The following table gives calculated values of change in volume per atom and distance to the site's neighbours for 11 iron-doped crystals. All calculations used MACE-MPA-0 and were run in MACE.

<table>
<tr><th>crystal</th><th>crystal structure</th><th>defect</th><th>change in volume (%)</th><th>mean distance to neighbours (Å)</th></tr>
<tr><td>LuCu5</td><td>F-43m</td><td>Fe-doped, cell of 24 atoms</td><td>0.33</td><td>2.926</td></tr>
<tr><td>GaCo</td><td>CsCl type</td><td>Fe-doped, cell of 32 atoms</td><td>0.03</td><td>2.494</td></tr>
<tr><td>TiH</td><td>rock salt</td><td>Fe-doped, cell of 32 atoms</td><td>-2.03</td><td>2.156</td></tr>
<tr><td>Ti4Al2CN</td><td>P-3m1</td><td>Fe-doped, cell of 32 atoms</td><td>-0.77</td><td>2.917</td></tr>
<tr><td>Ni</td><td>fcc</td><td>Fe-doped, cell of 27 atoms</td><td>0.28</td><td>2.486</td></tr>
<tr><td>Hf2CoAuSn2</td><td>R3m</td><td>Fe-doped, cell of 24 atoms</td><td>0.20</td><td>2.639</td></tr>
<tr><td>LiPd2Sn</td><td>Heusler</td><td>Fe-doped, cell of 32 atoms</td><td>-0.70</td><td>2.733</td></tr>
<tr><td>SnC</td><td>P6_3mc</td><td>Fe-doped, cell of 32 atoms</td><td>-2.01</td><td>1.994</td></tr>
<tr><td>Al4CuPt</td><td>I422</td><td>Fe-doped, cell of 24 atoms</td><td>-0.81</td><td>2.935</td></tr>
<tr><td>ScNbSi2O8</td><td>I-4m2</td><td>Fe-doped, cell of 36 atoms</td><td>2.28</td><td>1.836</td></tr>
<tr><td>GaAs</td><td>wurtzite</td><td>Fe-doped, cell of 36 atoms</td><td>-0.62</td><td>2.408</td></tr>
</table>

Plotting the distance to the site's neighbours against the change in volume per atom for these entries gives no recognizable trend. Of all entries, Fe-doped ScNbSi2O8 has the largest change in volume per atom (2.28 %) and Fe-doped TiH the smallest (-2.03 %).